### Mean nearest-neighbour distance, effective electron mass and minimum direct gap for a set of crystals that contain tin

The table lists the mean nearest-neighbour distance, effective electron mass and minimum direct gap of 10 crystals that contain tin, calculated with r2SCAN+D3(BJ) in VASP 6.6.1.

```
crystal      structure  mean nearest-neighbour distance (Å)  electron mass (mₑ)  minimum direct gap (eV)
ZrSn3Se8         P-3m1                                 2.71                0.44                      0.5
ZrSnSe3S          P3m1                                 2.66                0.44                      1.3
ZrSn2Se3S3          Cm                                 2.60                0.76                      1.0
Ti2Sn3Se5S5         Cm                                 2.53                0.99                      0.8
SiSnS4            P3m1                                 2.44                0.45                      1.7
PtSnS4            P2/m                                 2.42                0.50                      1.6
ZnSnN2          P2_1/c                                 2.02                0.08                      0.5
MgSnO3            P4mm                                 2.00                0.25                      2.1
Si4SnC5           P3m1                                 1.89                0.34                      2.6
SnH4N2F2          C2/m                                 1.31                0.41                      3.9
```

The largest mean nearest-neighbour distance belongs to ZrSn3Se8, at 2.71 Å, and the smallest mean nearest-neighbour distance to SnH4N2F2, at 1.31 Å. As a tendency, the mean nearest-neighbour distance is smaller where the minimum direct gap is larger. An exception: ZrSnSe3S has a larger minimum direct gap than ZnSnN2 (1.3 eV against 0.5 eV), and still its mean nearest-neighbour distance of 2.66 Å is larger than that of ZnSnN2, 2.02 Å.